The net spin moment per atom and density of states near the Fermi level given here for 10 crystals of space group I4/mmm are results of r2SCAN calculations carried out with VASP 6.6.1. The crystal structures were relaxed with PBEsol before these calculations.

| crystal | net moment per atom (μB) | DOS within 0.2 eV of the Fermi level (states/eV per atom) |
|---|---|---|
| CoCu8 | 0.20 | 0.328 |
| Hf2Nb2CrN5 | 0.25 | 0.394 |
| LaCo2As2 | 0.38 | 0.471 |
| Fe4Co4N | 1.98 | 0.479 |
| BaMn2P2 | 0.68 | 0.522 |
| Fe2NiPt | 1.73 | 0.559 |
| BaMn2As2 | 0.91 | 0.562 |
| BaMn2Sb2 | 1.65 | 0.692 |
| BaCo2As2 | 0.16 | 0.736 |
| CoNi8 | 0.84 | 1.034 |

The net spin moment per atom and the density of states near the Fermi level do not appear to be related in any clear way here.